# A table of shear modulus and volume per atom for crystals that contain tantalum

The 7 crystals that contain tantalum in the table were treated with MACE-MPA-0 in MACE 0.3.16, and their shear modulus and volume per atom are given as calculated.

| crystal | structure | shear modulus (GPa) | volume per atom (Å³) |
|---|---|---|---|
| TaNb3Sb4 | C2 | 67 | 21.526 |
| TiTaRu2 | Heusler | 58 | 15.174 |
| TaSbO4 | Cmmm | 52 | 14.092 |
| TaNbCo5Ru | Pmm2 | 105 | 12.650 |
| TaNb3O8 | C2/m | 72 | 12.185 |
| LiTa2AgO6 | R32 | 81 | 11.800 |
| HfTa2NbN4 | P-6m2 | 168 | 10.957 |

Among these crystals, the volume per atom is largest for TaNb3Sb4 (21.526 Å³) and smallest for HfTa2NbN4 (10.957 Å³). Crystals with a larger volume per atom tend to have a lower shear modulus. The trend does not hold for TaNb3Sb4 relative to TaSbO4. The volume per atom is larger for TaNb3Sb4 (21.526 Å³) than for TaSbO4 (14.092 Å³), while the shear modulus is higher for TaNb3Sb4 (67 GPa) than for TaSbO4 (52 GPa).

The calculations leave open whether each of these crystals can be made, and several exist only as theoretical structures.